For 10 crystals that contain iodine, the Poisson's ratio and band gap were computed with VASP using r2SCAN+D3(BJ). The values are collected in the table below. As for the mean atomic mass, it follows from the formula alone and is not a product of the calculations.

\begin{tabular}{lrrr}
\hline
crystal & Poisson's ratio & mean atomic mass (u) & band gap (eV) \\
\hline
Be2AsI (P3m1) & 0.249 & 55.0 & 1.62 \\
LiI (wurtzite) & 0.356 & 66.9 & 5.14 \\
Mg3I5Cl (P31m) & 0.260 & 82.5 & 4.29 \\
MgI2 (CdI2 type) & 0.243 & 92.7 & 4.11 \\
CuI (wurtzite) & 0.353 & 95.2 & 1.80 \\
PI3 (P6\_3) & 0.223 & 102.9 & 2.23 \\
YI (P-3m1) & 0.355 & 107.9 & 0.00 \\
SnI4 (P-43m) & 0.224 & 125.3 & 1.29 \\
AuI (P4\_2/ncm) & 0.307 & 161.9 & 1.73 \\
HgI (I4/mmm) & 0.339 & 163.7 & 1.76 \\
\hline
\end{tabular}

No clear relation between Poisson's ratio and band gap emerges from this table. The highest Poisson's ratio in the table, 0.356, belongs to LiI, whereas PI3 has the lowest, 0.223.